## Heat capacity at 300 K, Poisson's ratio and Young's modulus of crystals of space group P4/mmm that contain palladium

The table lists the heat capacity at 300 K, Poisson's ratio and Young's modulus of 6 crystals of space group P4/mmm that contain palladium, calculated with PET-OMAD-S in UPET.

\begin{tabular}{lrrr}
\hline
crystal & isobaric heat capacity at 300 K (J/(K·mol of atoms)) & Poisson's ratio & Young's modulus (GPa) \\
\hline
PdIr & 24 & 0.301 & 330.0 \\
PdRu & 24 & 0.290 & 329.5 \\
PdRh & 24 & 0.317 & 270.4 \\
TaPd & 25 & 0.297 & 236.3 \\
AgPd & 25 & 0.353 & 129.9 \\
AuPd & 25 & 0.404 & 102.5 \\
\hline
\end{tabular}

The Poisson's ratio ranges from 0.290 for PdRu to 0.404 for AuPd. Where the Young's modulus is higher, the Poisson's ratio is mostly lower. PdIr departs from this tendency: its Young's modulus is higher than that of PdRu (330.0 GPa against 329.5 GPa), yet its Poisson's ratio is higher (0.301 against 0.290).